Calculated electronic permittivities for crystals of space group Fm-3m

Calculations with PBEsol in VASP 6.6.1 gave the electronic permittivities of 6 crystals of space group Fm-3m shown in the table. Input structures: relaxed with PBE. Unlike the other columns, mean atomic mass does not come from the calculations but from the formula.

| crystal | mean atomic mass (u) | electronic relative permittivity |
|---|---|---|
| Cs2AgAsCl6 | 66.1 | 4.86 |
| Cs2AgSbCl6 | 70.8 | 4.46 |
| Rb2ZrCl6 | 52.8 | 2.83 |
| Cs2ZrCl6 | 63.3 | 2.79 |
| Rb2CaMgF6 | 34.9 | 2.18 |
| K2SiF6 | 24.5 | 1.86 |

- Electronic permittivity and mean atomic mass tend to rise together across the table.
- The tendency does not hold for Cs2AgAsCl6 compared with Cs2AgSbCl6. Although Cs2AgAsCl6 has the higher electronic permittivity (4.86, against 4.46 for Cs2AgSbCl6), its mean atomic mass of 66.1 u is lower than the 70.8 u of Cs2AgSbCl6.
- Mean electronic permittivity: 4.04 for the 3 crystals that contain caesium, 2.29 for the rest.